# Calculated formation energy and volume per atom of crystals of space group P3m1 that contain nitrogen

Calculated formation energy and volume per atom are given below for 14 crystals of space group P3m1 that contain nitrogen. All values were obtained with r2SCAN using VASP.

| crystal | formation energy (eV/atom) | volume per atom (Å³) |
|---|---|---|
| HfTi4VN6 | -1.825 | 9.7 |
| ZrHfCrN3 | -1.567 | 10.8 |
| ScAlN2 | -1.692 | 12.4 |
| Ta2Nb5VN8 | -0.954 | 12.8 |
| Al5InP2N4 | -0.915 | 13.9 |
| Ga6AsPN4 | -0.329 | 14.4 |
| Al6AsP2N3 | -0.800 | 15.3 |
| Ga5BSb2N4 | -0.221 | 15.4 |
| Ga4SbN3 | -0.366 | 15.5 |
| Ga6AsP2N3 | -0.276 | 16.0 |
| Al8Sb3P2N3 | -0.364 | 18.3 |
| In8P3N5 | -0.064 | 19.0 |
| In6AsP2N3 | -0.051 | 20.7 |
| InSbAsN | 0.277 | 22.6 |

Where the formation energy is higher, the volume per atom is usually larger too, although the relation is not strict. Ga5BSb2N4 does not follow this pattern: its formation energy is higher than that of Al8Sb3P2N3 (-0.221 eV/atom against -0.364 eV/atom), yet its volume per atom is smaller (15.4 Å³ against 18.3 Å³).